**A table of band gaps for crystals of space group C2/m that contain oxygen**

I calculated the band gaps of 10 crystals of space group C2/m that contain oxygen with PBE. The program used was CP2K 2026.2. The results are collected in the table. The atomic positions and cells were relaxed with PBEsol beforehand. Unlike the other values, the mean atomic mass is not a result of the calculations. It is taken from the formula.

| crystal | mean atomic mass (u) | band gap (eV) |
|---|---|---|
| CaV2O6 | 26 | 2.8 |
| NbAlO4 | 31 | 3.5 |
| KCrO2 | 31 | 1.9 |
| V2CdO6 | 34 | 2.2 |
| Zr3HfO8 | 48 | 3.7 |
| Sr4RuSbO8 | 50 | 0.0 |
| Ce3ZrO8 | 53 | 2.0 |
| TiAlBi2O6 | 59 | 0.0 |
| Co2PtSnO4 | 62 | 0.0 |
| AgBiO2 | 87 | 1.2 |

Most crystals with a higher mean atomic mass show a smaller band gap. This does not have to hold for every pair. Comparing Zr3HfO8 and KCrO2 shows an exception. The mean atomic mass is higher for Zr3HfO8 (48 u) than for KCrO2 (31 u). The band gap, however, is larger for Zr3HfO8 (3.7 eV) than for KCrO2 (1.9 eV).